### Effective hole mass and minimum direct gap for a set of crystals of space group R3m

For 7 crystals of space group R3m, effective hole mass and minimum direct gap were computed at the optB88-vdW level using SIESTA and are summarized in the table. Geometries were taken from a preceding PBE relaxation. The mean atomic masses listed are formula-based values, not calculation results.

| crystal | mean atomic mass (u) | hole mass (mₑ) | minimum direct gap (eV) |
|---|---|---|---|
| BaSrTi2O6 | 41.67 | 1.4 | 2.36 |
| LiGaS2 | 35.20 | 0.8 | 0.63 |
| LiInS2 | 46.47 | 0.8 | 0.61 |
| ScAlGa2N4 | 33.43 | 0.7 | 1.95 |
| ZnSiN2 | 30.37 | 0.6 | 0.77 |
| YScGa2N4 | 41.17 | 0.5 | 1.13 |
| Ga4InN5 | 46.37 | 0.4 | 0.63 |

Minimum direct gap and effective hole mass show no systematic correlation here. Averaged over the 4 crystals that contain nitrogen, the effective hole mass is 0.6 mₑ. The other crystals average 1.0 mₑ. The effective hole mass of BaSrTi2O6, 1.4 mₑ, is the maximum of the set. The minimum, 0.4 mₑ, belongs to Ga4InN5.